### Band gaps of crystals that contain indium from calculation

For 18 crystals that contain indium, the band gaps given in the table were obtained from LDA calculations performed with CP2K 2026.2. All calculations were carried out on structures that had been relaxed beforehand using PBEsol. Unlike the other columns, the mean atomic mass was obtained from the formula rather than from the calculations.

<table>
<tr><th>crystal</th><th>mean atomic mass (u)</th><th>band gap (eV)</th></tr>
<tr><td>GaInB2N4 (P4/mmm)</td><td>32.8</td><td>0.000</td></tr>
<tr><td>AlIn3O6 (R3)</td><td>46.7</td><td>1.647</td></tr>
<tr><td>GaInSb2 (Cm)</td><td>107.0</td><td>0.000</td></tr>
<tr><td>Al3InN4 (Cm)</td><td>31.5</td><td>2.326</td></tr>
<tr><td>Y4InN5 (Immm)</td><td>54.0</td><td>0.607</td></tr>
<tr><td>AlIn3N4 (P3m1)</td><td>53.4</td><td>0.282</td></tr>
<tr><td>AlIn2As3 (Imm2)</td><td>80.2</td><td>0.198</td></tr>
<tr><td>AlInAsP (R3m)</td><td>61.9</td><td>0.706</td></tr>
<tr><td>GaIn3O6 (R3)</td><td>51.0</td><td>1.289</td></tr>
<tr><td>In2AsP (P-4m2)</td><td>83.9</td><td>0.000</td></tr>
<tr><td>In3BN4 (P-43m)</td><td>51.4</td><td>0.000</td></tr>
<tr><td>Al2InN3 (Cm)</td><td>35.1</td><td>1.777</td></tr>
<tr><td>Al3InBi3As (Cm)</td><td>112.2</td><td>0.000</td></tr>
<tr><td>GaInO3 (R3)</td><td>46.5</td><td>1.496</td></tr>
<tr><td>AlIn2N3 (Cm)</td><td>49.8</td><td>0.639</td></tr>
<tr><td>Y3InC (Pm-3m)</td><td>78.7</td><td>0.000</td></tr>
<tr><td>Mn3InC (Pm-3m)</td><td>58.3</td><td>0.000</td></tr>
<tr><td>GaInO3 (R3c)</td><td>46.5</td><td>1.639</td></tr>
</table>

The mean atomic mass tends to decrease as the band gap increases, so that crystals whose band gap is larger mostly show a lower mean atomic mass. This trend does not hold for every pair, however. Of AlInAsP and GaInB2N4, AlInAsP has the larger band gap (0.706 eV against 0.000 eV), yet its mean atomic mass (61.9 u) is higher than that of GaInB2N4 (32.8 u). For the 4 crystals that contain oxygen, the mean band gap amounts to 1.518 eV, whereas the other crystals have a mean of 0.467 eV.